Elastic constant C44, minimum optical phonon frequency, lattice parameter a and bulk modulus of crystals of space group Pm-3n

We calculated elastic constant C44, minimum optical phonon frequency, lattice parameter a and bulk modulus for 10 crystals of space group Pm-3n. The method was PET-OMat-S, and the program was UPET.

| crystal | C44 (GPa) | min. optical phonon at Γ (cm⁻¹) | a (Å) | bulk modulus (GPa) |
|---|---|---|---|---|
| TiGe3 | 4 | 27.1 | 5.16 | 89 |
| MgNi3O4 | 7 | -264.6 | 5.39 | 158 |
| AgMo3 | 21 | 76.8 | 5.04 | 209 |
| NbGe3 | 23 | 65.2 | 5.16 | 113 |
| Ti3Ge | 41 | 125.1 | 5.05 | 115 |
| MoGe3 | 50 | 83.0 | 5.05 | 119 |
| Ti3Cu | 50 | 137.2 | 4.99 | 115 |
| CoMo3 | 77 | 125.1 | 4.88 | 241 |
| AlMo3 | 95 | 145.8 | 4.96 | 211 |
| Mo3Si | 109 | 132.3 | 4.90 | 243 |

Mo3Si has the highest bulk modulus in the table, at 243 GPa. TiGe3 has the lowest, at 89 GPa. Crystals with a higher bulk modulus mostly have a smaller lattice parameter a. The tendency does not hold for MgNi3O4 and Ti3Ge. MgNi3O4 has a higher bulk modulus (158 GPa vs. 115 GPa). Its lattice parameter a is nonetheless larger (5.39 Å vs. 5.05 Å). Averaged over the 4 crystals that contain germanium, the bulk modulus is 109 GPa. The remaining crystals give 196 GPa. Imaginary phonon frequencies appear in the table with a negative sign. Where they occur, the structure is not stable in its present form.